## Change in volume per atom and distance to the site's neighbours of point defects in crystals that contain mercury

We ran PET-MAD-S 1.6 calculations in UPET 0.3.1 on 9 point defects in crystals that contain mercury, and what you see in the table are the resulting change in volume per atom and distance to the site's neighbours.

<table>
<tr><th>crystal</th><th>crystal structure</th><th>defect</th><th>change in volume (%)</th><th>mean distance to neighbours (Å)</th></tr>
<tr><td>ZnHg2Te2Se</td><td>I-4m2</td><td>10% P</td><td>−2.4</td><td>2.404</td></tr>
<tr><td>HgTe</td><td>zinc blende</td><td>P-doped, cell of 32 atoms</td><td>−2.4</td><td>2.485</td></tr>
<tr><td>Cd3HgSe4</td><td>P3m1</td><td>Ga-doped, cell of 32 atoms</td><td>−1.0</td><td>2.484</td></tr>
<tr><td>Cu2HgGeS4</td><td>I-42m</td><td>Au-doped, cell of 32 atoms</td><td>−1.0</td><td>2.485</td></tr>
<tr><td>Ag5HgSn2</td><td>Pm</td><td>Cd-doped, cell of 32 atoms</td><td>−0.9</td><td>3.003</td></tr>
<tr><td>ZnCd2HgTe4</td><td>I-4</td><td>Ga-doped, cell of 32 atoms</td><td>−0.9</td><td>2.683</td></tr>
<tr><td>ZnHgSe2</td><td>P3m1</td><td>In-doped, cell of 32 atoms</td><td>1.6</td><td>2.633</td></tr>
<tr><td>Cu2HgSiSe4</td><td>I-4</td><td>In-doped, cell of 32 atoms</td><td>2.1</td><td>2.586</td></tr>
<tr><td>ZnCd2Hg3Se6</td><td>Cm</td><td>16.7% Cl</td><td>6.2</td><td>3.033</td></tr>
</table>

If you sort by change in volume per atom, you'll see that the distance to the site's neighbours mostly goes up along with it, so a larger change in volume per atom tends to come with a larger distance to the site's neighbours. Against the trend, In-doped Cu2HgSiSe4 has a larger change in volume per atom than Cd-doped Ag5HgSn2, 2.1 % against −0.9 %, and a distance to the site's neighbours that is smaller, 2.586 Å against 3.003 Å. For distance to the site's neighbours, the two ends are ZnCd2Hg3Se6 with 16.7% Cl at 3.033 Å and ZnHg2Te2Se with 10% P at 2.404 Å.